# Results for films that contain platinum: maximum atomic spin moment and work function

For 11 films that contain platinum, the maximum atomic spin moment and work function were calculated in SIESTA at the PBE level and are listed in the table. Structure relaxation was done earlier, with PBEsol.

```
crystal	crystal structure	film	max. spin moment of an atom (μB)	work function (eV)
TaMnPt6(111)	–	9 Å, Ta at the surface	3.824	5.27
Fe2PdPt(110)	Pmmm	4.3 Å	3.062	4.80
Fe2CoPt(110)	Pmmm	8.5 Å	3.042	4.70
FeCo2Pt(110)	Pmmm	8.4 Å	2.882	4.83
CoNiPdPt(110)	P4mm	3.8 Å	2.076	4.82
CoPt(110)	P4/mmm	9.4 Å	2.022	4.92
CoNiPt(100)	P4/nmm	3.9 Å	1.993	4.46
Co2Ni2Pt(11-20)	R3m	5.1 Å	1.953	4.23
Co2PtIr(100)	I-4m2	7.3 Å	1.869	4.69
AlCo2Pt(110)	Pmmm	8.5 Å	1.527	4.68
Ni6Pt(100)	C2/m	15.0 Å	0.747	4.22
```

Across the table the work function ranges from 4.22 eV for Ni6Pt(100) to 5.27 eV for TaMnPt6(111). The work function and the maximum atomic spin moment tend to rise together: where the work function is larger, the maximum atomic spin moment is usually larger. The tendency does not hold for CoPt(110) and Fe2PdPt(110). With a work function of 4.92 eV against 4.80 eV, CoPt(110) still has a maximum atomic spin moment of 2.022 μB, which is smaller than the 3.062 μB of Fe2PdPt(110). The work function hardly separates Fe2CoPt(110) (4.70 eV) from AlCo2Pt(110) (4.68 eV). The maximum atomic spin moment does, at 3.042 μB against 1.527 μB.